## Point defects in crystals that contain germanium: density of states near the Fermi level and distance to the site's neighbours

Here are 8 point defects in crystals that contain germanium, each with its density of states near the Fermi level and distance to the site's neighbours as calculated with PBE in VASP 6.6.1.

```
crystal    crystal structure                      defect  DOS within 0.4 eV of the Fermi level (states/eV per atom)  mean distance to neighbours (Å)
Si3Ge                     C2                    12.5% Sb                                                        0.2                           2.6399
Ni2Ge               P6_3/mmc                    8.33% Cd                                                        0.6                           2.6436
Ge2Sn                  P-3m1   B-doped, cell of 24 atoms                                                        0.1                           2.2280
SiGeSn2                 Pmm2                      25% As                                                        0.3                           2.6518
Si2GeSnC2               P3m1  Ga-doped, cell of 24 atoms                                                        0.1                           2.3141
Pt4Si3Ge                  Pm                    8.33% Zn                                                        0.2                           2.7169
SiGe2Sn                 P3m1  In-doped, cell of 36 atoms                                                        0.1                           2.6115
Pt4SiGe                 Cmmm  Sb-doped, cell of 24 atoms                                                        0.3                           2.6544
```

The distance to the site's neighbours is largest for Pt4Si3Ge with 8.33% Zn (2.7169 Å) and smallest for B-doped Ge2Sn (2.2280 Å). There is a clear tendency here. Where the distance to the site's neighbours is larger, the density of states near the Fermi level is usually higher too.

Pt4Si3Ge with 8.33% Zn and Ni2Ge with 8.33% Cd run the other way. The distance to the site's neighbours of Pt4Si3Ge with 8.33% Zn, at 2.7169 Å, is larger than the 2.6436 Å of Ni2Ge with 8.33% Cd, yet the density of states near the Fermi level of Pt4Si3Ge with 8.33% Zn is lower, at 0.2 states/eV per atom against 0.6 states/eV per atom. The distance to the site's neighbours of Si3Ge with 12.5% Sb (2.6399 Å) is close to that of Ni2Ge with 8.33% Cd (2.6436 Å). Their density of states near the Fermi level, however, differs clearly, at 0.2 states/eV per atom against 0.6 states/eV per atom.